Calculated values of lattice parameter c, volume per atom and band gap for 12 crystals with the wurtzite structure are collected in the table. The calculations used TPSS in VASP 6.6.1.

<table>
<tr><th>crystal</th><th>c (Å)</th><th>volume per atom (Å³)</th><th>band gap (eV)</th></tr>
<tr><td>ZnO</td><td>5.26</td><td>12.2</td><td>0.77</td></tr>
<tr><td>CdS</td><td>6.82</td><td>26.2</td><td>1.32</td></tr>
<tr><td>ZnSe</td><td>6.61</td><td>23.3</td><td>1.46</td></tr>
<tr><td>SiC</td><td>5.06</td><td>10.4</td><td>2.24</td></tr>
<tr><td>CdO</td><td>5.70</td><td>16.8</td><td>0.00</td></tr>
<tr><td>VN</td><td>5.53</td><td>10.7</td><td>0.00</td></tr>
<tr><td>MnO</td><td>5.32</td><td>13.6</td><td>0.00</td></tr>
<tr><td>BN</td><td>4.22</td><td>6.0</td><td>5.23</td></tr>
<tr><td>ZnS</td><td>6.28</td><td>20.0</td><td>2.32</td></tr>
<tr><td>ZnTe</td><td>7.13</td><td>29.1</td><td>1.39</td></tr>
<tr><td>AlSb</td><td>7.20</td><td>29.9</td><td>1.13</td></tr>
<tr><td>InSb</td><td>7.65</td><td>36.0</td><td>0.00</td></tr>
</table>

The lattice parameter c is largest for InSb (7.65 Å) and smallest for BN (4.22 Å). Crystals with a larger volume per atom mostly have a larger lattice parameter c as well, though not without exceptions.

ZnO runs against this: its volume per atom is larger than that of VN (12.2 Å³ against 10.7 Å³), yet its lattice parameter c, 5.26 Å, is smaller than the 5.53 Å of VN. In the series ZnO 5.26 Å, ZnS 6.28 Å, ZnSe 6.61 Å, ZnTe 7.13 Å, one element is replaced by the next one down its group each time, and the lattice parameter c increases at each step.